**Calculated formation energy and volume per atom of crystals that contain sulfur**

This section treats 13 crystals that contain sulfur. The table gives their formation energy and volume per atom, each computed with MACE-MPA-0 in MACE.

| crystal | structure | formation energy (eV/atom) | volume per atom (Å³) |
|---|---|---|---|
| Cd3SO2 | P-3m1 | -0.87 | 15.82 |
| FeCuRh4S8 | F-43m | -0.43 | 16.51 |
| Mg2ZnCdS2O2 | Pm | -1.52 | 17.73 |
| SrPdS2O | Cmcm | -1.12 | 19.58 |
| Cr2CdS4 | spinel | -0.69 | 19.65 |
| Zn6SeS5 | P3m1 | -0.79 | 20.78 |
| Ge4SnS5 | I4/mmm | -0.24 | 21.64 |
| AgGaS2 | I-42d | -0.53 | 22.22 |
| ZrWSn2S8 | C2/m | -0.68 | 23.28 |
| KOs2S6 | Fd-3m | -0.16 | 23.30 |
| MgCu2SnS4 | P-3m1 | -0.42 | 23.67 |
| GaAgSeS | I2_12_12_1 | -0.49 | 23.95 |
| Hg2TeS | R3m | -0.13 | 32.24 |

Hg2TeS shows the highest formation energy in the table (-0.13 eV/atom), while Mg2ZnCdS2O2 shows the lowest (-1.52 eV/atom). As a rule, though not without exception, the crystals with the larger volume per atom also show the higher formation energy. Compare Zn6SeS5 with FeCuRh4S8. The volume per atom of Zn6SeS5 is larger (20.78 Å³ against 16.51 Å³), while its formation energy is lower (-0.79 eV/atom against -0.43 eV/atom).